The table below lists density of states near the Fermi level and maximum atomic spin moment for 8 crystals that contain arsenic, all calculated with LDA in GPAW 26.7.0. The crystal structures had been relaxed with PBE before these calculations.

| crystal | structure | DOS within 0.2 eV of the Fermi level (states/eV per atom) | max. spin moment of an atom (μB) |
|---|---|---|---|
| MnPtAs | half-Heusler | 0.28 | 3.66 |
| Li2MnCoAs2 | P-4m2 | 0.73 | 1.75 |
| CaCo2As2 | I4/mmm | 0.65 | 0.60 |
| Co2Cu2SbAs | P4mm | 0.82 | 0.13 |
| KMoAsCl2 | P-6m2 | 0.30 | 1.03 |
| Fe2CuAuAs2 | P-4m2 | 0.95 | 2.07 |
| FeBiAsS | P4/nmm | 0.69 | 1.75 |
| FeSbAsS | P4/nmm | 0.76 | 1.70 |

Comparing maximum atomic spin moment with density of states near the Fermi level across the table, I don't see a clear pattern. For the 3 entries that contain iron, the mean density of states near the Fermi level comes to 0.80 states/eV per atom. The remaining crystals average 0.56 states/eV per atom. Fe2CuAuAs2 has the highest density of states near the Fermi level here (0.95 states/eV per atom), and MnPtAs the lowest (0.28 states/eV per atom).

Calculations like these do not show whether all of these crystals can actually be made, and some exist only on paper.